## Calculated maximum gap near the Fermi level and distance to the site's neighbours of point defects in crystals that contain indium

The table lists 17 point defects in crystals that contain indium with their maximum gap near the Fermi level and distance to the site's neighbours. We calculate all values with r2SCAN in the unnamed code.

| crystal | crystal structure | defect | max. gap near the Fermi level (eV) | mean distance to neighbours (Å) |
|---|---|---|---|---|
| InGaZnO4 | R3m | Fe-doped, cell of 49 atoms | 1.34 | 1.960 |
| Sc2AlInO6 | R3 | Pb-doped, cell of 40 atoms | 1.87 | 2.290 |
| InP | zinc blende | Ge-doped, cell of 54 atoms | 0.71 | 2.432 |
| In2Ge2O7 | C2/m | 16.7% Si | 2.91 | 1.636 |
| Al4GaInN6 | Cm | O-doped, cell of 48 atoms | 2.54 | 2.008 |
| In2CdO4 | spinel | 12.5% Ga | 1.57 | 2.033 |
| ScInN2 | P3m1 | 25% Ti | 1.40 | 2.029 |
| InAgO2 | R-3m | Cd-doped, cell of 28 atoms | 0.79 | 2.294 |
| AlGaInP3 | C2 | Sn-doped, cell of 36 atoms | 1.65 | 2.551 |
| Zn3AlInO6 | R3m | Tl-doped, cell of 44 atoms | 1.14 | 2.208 |
| InAg2BiS4 | Pmn2_1 | 6.25% Cl | 0.65 | 2.862 |
| Al2InN3 | Cm | S-doped, cell of 36 atoms | 1.88 | 2.296 |
| CuInS2 | P-4m2 | Br-doped, cell of 32 atoms | 0.22 | 2.820 |
| Al2GaInN4 | P-42m | Zn-doped, +1% biaxial strain in the (001) plane, cell of 32 atoms | 2.20 | 2.054 |
| InBi2SbTe4S2 | – | Mg-doped, sheet, cell of 20 atoms | 1.06 | 2.914 |
| InCuSe2 | I-42d | 10% As | 0.40 | 2.635 |
| AlGaIn2P4 | Pm | 25% Si | 0.56 | 2.527 |

The table shows a trend. The distance to the site's neighbours is usually smaller in crystals whose maximum gap near the Fermi level is larger. Fe-doped InGaZnO4 has a maximum gap near the Fermi level of 1.34 eV and a distance to the site's neighbours of 1.960 Å. S-doped Al2InN3 has a larger maximum gap near the Fermi level, 1.88 eV. Its distance to the site's neighbours, 2.296 Å, is nonetheless larger. This pair goes against the trend. Group the crystals. Those that contain nitrogen (4 of them) average 2.00 eV in maximum gap near the Fermi level. The remaining ones average 1.14 eV.